### Computed densities of states near the Fermi level of crystals of two elements

The densities of states near the Fermi level of 14 crystals of two elements were calculated with LDA in CP2K and are listed below. Structural relaxation was done separately, with PBEsol. Unlike the other columns, the mean atomic mass is not a result of the calculations but of the formula.

```
crystal,structure,DOS within 0.2 eV of the Fermi level (states/eV per atom),mean atomic mass (u)
CsC8,P6/mmm,0.21,25.44
Al7Co,P2/m,0.47,30.98
AlCu4,R-3m,0.29,56.23
FeCo,Cm,0.77,57.39
Mo2N,I4_1/amd,0.67,68.64
ZrCo2,cubic Laves,1.24,69.70
Zr3Ga2,P4/mbm,1.06,82.62
Cu2Sb,P4/nmm,0.29,82.95
ZrAs,P6_3/mmc,0.31,83.07
MoAs,P6_3/mmc,0.49,85.44
MnTe,NiAs type,0.30,91.27
CuSn4,Ccce,0.42,107.68
MnPb,P2_13,0.94,131.07
SnPb,F222,0.53,162.95
```

Density of states near the Fermi level: maximum 1.24 states/eV per atom (ZrCo2), minimum 0.21 states/eV per atom (CsC8). Mean atomic mass and density of states near the Fermi level appear unrelated in these data. Mo2N and ZrCo2: mean atomic mass 68.64 u and 69.70 u, density of states near the Fermi level 0.67 states/eV per atom and 1.24 states/eV per atom. Almost equal in the one, clearly apart in the other.